# Calculated density of states near the Fermi level, surface energy and mean nearest-neighbour distance of films with (111) faces

Below are the density of states near the Fermi level, surface energy and mean nearest-neighbour distance of 9 films with (111) faces. The values come from PBEsol calculations done in Quantum ESPRESSO, not from measurement.

| crystal | crystal structure | film | DOS within 0.2 eV of the Fermi level (states/eV per atom) | surface energy (J/m²) | mean nearest-neighbour distance (Å) |
|---|---|---|---|---|---|
| Ru(111) | fcc | 8.7 Å | 1.617 | 2.84 | 2.585 |
| Zr(111) | fcc | 10.3 Å | 1.582 | 1.69 | 3.046 |
| Ti3Au(111) | Cu3Au type | 11.6 Å | 1.575 | 2.02 | 2.811 |
| Fe(111) | bcc | 9.7 Å | 1.134 | 3.20 | 2.358 |
| Ir(111) | fcc | 13.3 Å | 1.103 | 2.61 | 2.680 |
| TiZn3(111) | Cu3Au type | 4.5 Å | 0.745 | 1.45 | 2.564 |
| LaIn3(111) | Cu3Au type | 5.4 Å | 0.534 | 0.84 | 3.038 |
| Al(111) | fcc | 14.0 Å | 0.467 | 0.97 | 2.837 |
| Au(111) | bcc | 9.4 Å | 0.348 | 1.27 | 2.714 |

The density of states near the Fermi level ranges from 0.348 states/eV per atom for Au(111) to 1.617 states/eV per atom for Ru(111). In most cases, the crystal with the higher surface energy also has the higher density of states near the Fermi level. Compare Fe(111) and Zr(111): Fe(111) has a higher surface energy, 3.20 J/m² against 1.69 J/m², and still its density of states near the Fermi level of 1.134 states/eV per atom is lower than the 1.582 states/eV per atom of Zr(111). Likewise, Au(111) has a higher surface energy than LaIn3(111), at 1.27 J/m² compared with 0.84 J/m², and still its density of states near the Fermi level is lower, with 0.348 states/eV per atom for Au(111) against 0.534 states/eV per atom for LaIn3(111).